This table presents the density of states near the Fermi level and volume per atom of 13 crystals that contain technetium. The values were computed with PBEsol using VASP.

```
crystal     structure  DOS within 0.2 eV of the Fermi level (states/eV per atom)  volume per atom (Å³)
TcO2         fluorite                                                      1.254                   9.2
TcW3            Pm-3n                                                      0.863                  15.5
TiTc        CsCl type                                                      0.806                  14.4
TcO2         I4_1/amd                                                      0.780                  12.1
TcSi            P2_13                                                      0.715                  13.2
CsGaTc2O6      P4/mmm                                                      0.674                  13.0
TcO2         P4_2/mnm                                                      0.622                  10.4
TcN         NiAs type                                                      0.590                   9.4
AlTc2          I4/mmm                                                      0.537                  13.7
SrCaScTcO6      F-43m                                                      0.490                  12.4
OsTcO6         P4/mmm                                                      0.286                  13.0
ReTcO6         P4/mmm                                                      0.248                  13.1
TcWO6          P4/mmm                                                      0.189                  13.4
```

The values of the volume per atom and the density of states near the Fermi level vary independently of each other in this table, as far as can be seen. CsGaTc2O6 and ReTcO6 have nearly the same volume per atom, 13.0 Å³ and 13.1 Å³, yet their densities of states near the Fermi level differ clearly, at 0.674 states/eV per atom and 0.248 states/eV per atom. The volume per atom ranges from 9.2 Å³ for TcO2 (fluorite) to 15.5 Å³ for TcW3.